Results for crystals that contain nitrogen: density of states near the Fermi level, basal-plane Drude plasma energy and product of resistivity and mean free path

For 11 crystals that contain nitrogen, the density of states near the Fermi level, basal-plane Drude plasma energy and product of resistivity and mean free path were calculated with r2SCAN, using the unnamed plane-wave code. The results are collected in the following table. The atomic positions and cells had been relaxed with PBEsol before the present calculations were made.

```
crystal  structure  DOS within 0.2 eV of the Fermi level (states/eV per atom)  basal-plane Drude plasma energy (eV)  resistivity × mean free path (×10⁻¹⁶ Ω m²)
ZrHfN2         R3m                                                       0.31                                  5.31                                       12.75
HfTiN2         R3m                                                       0.35                                  4.62                                       13.21
HfVN2          R3m                                                       0.35                                  3.21                                       20.56
Ti2VCN2       I4mm                                                       0.44                                  6.41                                        8.04
TiMoN        I-4m2                                                       0.49                                  3.04                                       18.37
Ba2N          R-3m                                                       0.57                                  2.62                                       33.15
WMoN         I-4m2                                                       0.60                                  5.61                                        8.46
RbN2        I4/mmm                                                       0.63                                  2.94                                       16.67
RuWN        P4/nmm                                                       0.65                                  6.82                                        7.62
Nb2VCN2       I4mm                                                       0.68                                  7.52                                        5.76
ZrWN        P4/nmm                                                       0.84                                  4.65                                        9.92
```

In most cases, a crystal with a higher basal-plane Drude plasma energy than another had a smaller product of resistivity and mean free path. One exception was HfVN2: its basal-plane Drude plasma energy was higher than that of RbN2 (3.21 eV against 2.94 eV), yet its product of resistivity and mean free path, 20.56 ×10⁻¹⁶ Ω m², was larger than the 16.67 ×10⁻¹⁶ Ω m² of RbN2. The highest basal-plane Drude plasma energy in the table was that of Nb2VCN2, 7.52 eV, and the lowest was that of Ba2N, 2.62 eV.